## Computed minimum direct gap and ionisation energy: sheets that contain selenium

In the table, 7 sheets that contain selenium are given with their minimum direct gap and ionisation energy, which were obtained from r2SCAN+D3(BJ)-ATM calculations in the unnamed plane-wave code. Prior to these calculations, the structures were relaxed with PBE+D3(BJ).

```
crystal             form  minimum direct gap (eV)  ionisation energy (eV)
Sn3Se2S4    single layer                      1.9                   6.763
GaInSe2         2 layers                      1.6                   5.825
Hf4PtSe2S8  single layer                      1.2                   6.129
Sb2Se3          2 layers                      1.1                   5.128
Hf3Se5S         2 layers                      1.0                   5.868
ZrHf2Se6        3 layers                      0.7                   5.779
BiSbTe2Se       2 layers                      0.7                   5.031
```

Crystals with a larger minimum direct gap tend to have a higher ionisation energy as well. GaInSe2 and Hf4PtSe2S8 go against this. Although the minimum direct gap of GaInSe2 (1.6 eV) is larger than that of Hf4PtSe2S8 (1.2 eV), a lower ionisation energy is obtained for GaInSe2: 5.825 eV against 6.129 eV.